## Crystals that contain molybdenum: densities

Listed below are 12 crystals that contain molybdenum together with their densities, as calculated in GPAW 26.7.0 at the r2SCAN level. The mean atomic mass in the table is not a calculated result. It follows directly from the chemical formula.

```
crystal,structure,density (g/cm³),mean atomic mass (u)
WMo,R3,14.5,139.9
TaWMo2,P2/m,14.2,139.2
NbW2Mo,Pm,14.2,139.1
NbW2Mo3,Cmm2,12.9,124.7
RuMo,WC type,11.2,98.5
WMoSbAsP2,Pm,8.7,89.7
GaMo2,P6_3/mmc,9.5,87.2
TiMoSe4,Imma,5.9,76.6
Mo5Si3,P6_3/mcm,8.1,70.5
Al2Mo3,P4/mbm,7.4,68.4
WMo6C7,P-6m2,9.7,60.3
BaSr3Ca2Mo2O12,P-4m2,5.0,43.2
```

The density and the mean atomic mass tend to rise together: a higher density mostly goes with a higher mean atomic mass. Compare WMo6C7 with TiMoSe4. The density is 9.7 g/cm³ for WMo6C7 and 5.9 g/cm³ for TiMoSe4, so WMo6C7 has the higher density, but its mean atomic mass is lower: 60.3 u against 76.6 u. Density is mean atomic mass divided by volume per atom. For TiMoSe4 the volume per atom is 21.394 Å³, larger than the 10.334 Å³ of WMo6C7, and this is why TiMoSe4 ends up less dense even with the heavier atoms.